## Crystals that contain indium: density and effective hole mass

The table lists the density and effective hole mass of 8 crystals that contain indium. All values were calculated with PBEsol in VASP.

| crystal | structure | density (g/cm³) | hole mass (mₑ) |
|---|---|---|---|
| SrLiAl2InP4 | P-42m | 3.07 | 1.45 |
| Al2GaInS6 | R3 | 3.89 | 0.63 |
| Sc5Al2InN8 | Cmm2 | 4.89 | 0.49 |
| Al2GaInSb4 | P-42m | 4.96 | 0.09 |
| Y2Al3InN6 | C2/m | 5.77 | 0.48 |
| YSc2InN4 | P4mm | 5.85 | 0.38 |
| YSc2In2N5 | Cmcm | 6.39 | 0.36 |
| ScInN2 | R-3m | 6.56 | 0.40 |

The density is highest for ScInN2, at 6.56 g/cm³, and lowest for SrLiAl2InP4, at 3.07 g/cm³. In most pairs of crystals, the one with the larger effective hole mass has the lower density.

Compare ScInN2 with Al2GaInSb4. With 0.40 mₑ against 0.09 mₑ, ScInN2 has the larger effective hole mass. Its density, however, is higher, at 6.56 g/cm³ against 4.96 g/cm³. The mean density is 5.89 g/cm³ for the 5 crystals that contain nitrogen and 3.97 g/cm³ for all others.